Unnamed-code calculations with HSE06 gave the minimum optical phonon frequency, elastic constant C44, band gap and Young's modulus of the 9 crystals of space group R-3m in the table.

| crystal | min. optical phonon at Γ (cm⁻¹) | C44 (GPa) | band gap (eV) | Young's modulus (GPa) |
|---|---|---|---|---|
| KInSe2 | 88.32 | 21 | 1.97 | 53.2 |
| CuBiO2 | -48.97 | 12 | 1.70 | 68.3 |
| GaAgO2 | 81.18 | 15 | 2.03 | 133.3 |
| PdIrO2 | 143.32 | 45 | 0.00 | 176.4 |
| ScSiO | 154.15 | 86 | 0.80 | 185.0 |
| Ta2Al3Co | 113.17 | 126 | 0.00 | 281.0 |
| Sc4GaN5 | 100.72 | 122 | 1.37 | 346.0 |
| Ti3N2 | 162.97 | 135 | 0.00 | 389.7 |
| Al4GaN5 | 140.19 | 189 | 4.76 | 521.0 |

- The Young's modulus is highest for Al4GaN5 (521.0 GPa) and lowest for KInSe2 (53.2 GPa).
- On the whole, the elastic constant C44 is higher for crystals whose Young's modulus is higher.
- An exception: CuBiO2 has a higher Young's modulus than KInSe2 (68.3 GPa against 53.2 GPa), yet its elastic constant C44 is lower (12 GPa against 21 GPa).

Read negative phonon frequencies in the table as imaginary ones. One of them is enough to show that this form of the structure is not stable.